Change in volume per atom and density of states near the Fermi level in point defects in crystals that contain strontium

The values in the following table are the change in volume per atom and density of states near the Fermi level of 14 point defects in crystals that contain strontium. I obtained them from PBE calculations carried out in VASP.

```
crystal      crystal structure                      defect  change in volume (%)  DOS within 0.4 eV of the Fermi level (states/eV per atom)
SrAl2Si2                 P-3m1   K-doped, cell of 30 atoms                 0.976                                                        0.2
SrCaCu2O4               I4/mmm                      25% Au                 3.854                                                        0.2
SrPtSi                   P2_13                      25% Ca                -1.749                                                        0.3
SrAl4                   I4/mmm   Y-doped, cell of 25 atoms                -2.042                                                        0.3
SrZnPdSi2                I-4m2  Cu-doped, cell of 25 atoms                -0.587                                                        0.3
SrAg5                   P6/mmm                     16.7% K                 0.091                                                        0.4
SrCu2O3                   Pmmn                     16.7% N                 4.155                                                        0.4
BaSrRu2O6                 Imm2                     16.7% N                -0.747                                                        0.4
Sr2InPd2                  C2/c                    8.33% Ag                 0.951                                                        0.5
SrZrIn6                 P4/mmm                    4.17% Al                -0.967                                                        0.5
SrHfSb4                   Aem2   W-doped, cell of 24 atoms                 0.257                                                        0.6
Sr2Zr2GaIr4               C2/m                      25% Hf                -0.158                                                        0.6
SrCo2As2                I4/mmm  Cu-doped, cell of 25 atoms                 0.758                                                        0.7
SrIr2              cubic Laves  Ni-doped, cell of 24 atoms                -0.580                                                        1.0
```

The change in volume per atom ranges from -2.042 % for Y-doped SrAl4 to 4.155 % for SrCu2O3 with 16.7% N. The change in volume per atom does not follow the density of states near the Fermi level in any clear way here. Among the crystals that contain oxygen, 3 in all, the change in volume per atom averages 2.421 %. The remaining crystals average -0.277 %.